**Calculated maximum shift of a host atom and outward shift of the neighbours of iodine vacancies**

Listed below are the maximum shift of a host atom and outward shift of the neighbours of 9 iodine vacancies, each computed at the SevenNet-0 level with SevenNet.

```
crystal   crystal structure                                                              defect  max. shift of a host atom (Å)  mean outward shift of neighbours (Å)
MgCdI4                    –          I vacancy (next to 2 Cd and 1 Mg), sheet, cell of 35 atoms                            0.4                                  0.30
CsRbI2                 R-3m                                         I vacancy, cell of 27 atoms                            0.4                                  0.30
SrI2                   Pnma                           I vacancy (3-fold site), cell of 23 atoms                            0.4                                  0.24
GeI2                      –                                  I vacancy, sheet, cell of 35 atoms                            0.2                                  0.20
TlI                  I4/mmm  I vacancy, +1% biaxial strain in the (001) plane, cell of 31 atoms                            0.2                                  0.18
Li4IN                  R-3m                                         I vacancy, cell of 23 atoms                            0.1                                  0.02
PbIF                      –                                  I vacancy, sheet, cell of 23 atoms                            0.2                                  0.01
Hf2Si2PI               P4mm                                         I vacancy, cell of 23 atoms                            0.0                                  0.01
LaBi2IO4             P4/mmm                                         I vacancy, cell of 31 atoms                            0.0                                  0.00
```

A tendency was seen for the maximum shift of a host atom to be larger in crystals with a larger outward shift of the neighbours. For the I vacancy in Li4IN and the I vacancy in PbIF, the relation was reversed: the I vacancy in Li4IN had the larger outward shift of the neighbours (0.02 Å, compared with 0.01 Å), yet its maximum shift of a host atom (0.1 Å) was smaller than that of the I vacancy in PbIF (0.2 Å).